# Computed change in volume per atom and distance to the site's neighbours across point defects in crystals that contain copper

For 8 point defects in crystals that contain copper, the change in volume per atom and distance to the site's neighbours were calculated with PBEsol using the unnamed plane-wave code, and the results are collected in the following table.

```
crystal     crystal structure                      defect  change in volume (%)  mean distance to neighbours (Å)
Cu2ZnSnSe4                I-4                    12.5% Ir                 -0.96                             2.38
Al3Cu2Ru                 Pmma  Pb-doped, cell of 24 atoms                  3.62                             2.84
GaCuW2O8                   P2   P-doped, cell of 24 atoms                 19.97                             2.28
CdCu2GeTe4              I-42m  In-doped, cell of 40 atoms                  0.47                             2.84
Sc4Zn2CuIr               R-3m   Y-doped, cell of 32 atoms                  1.37                             2.90
Cr4InCuSe8              F-43m  As-doped, cell of 28 atoms                 -0.91                             2.42
Cu2SiS3                Cmc2_1  Cl-doped, cell of 36 atoms                  1.41                             2.51
Ti2Cu                  I4/mmm  Ag-doped, cell of 27 atoms                  1.45                             2.78
```

Of all the entries, P-doped GaCuW2O8 reaches the largest change in volume per atom and Cu2ZnSnSe4 with 12.5% Ir the smallest change in volume per atom, at 19.97 % and -0.96 % respectively. Comparing distance to the site's neighbours with change in volume per atom across the table reveals no clear pattern.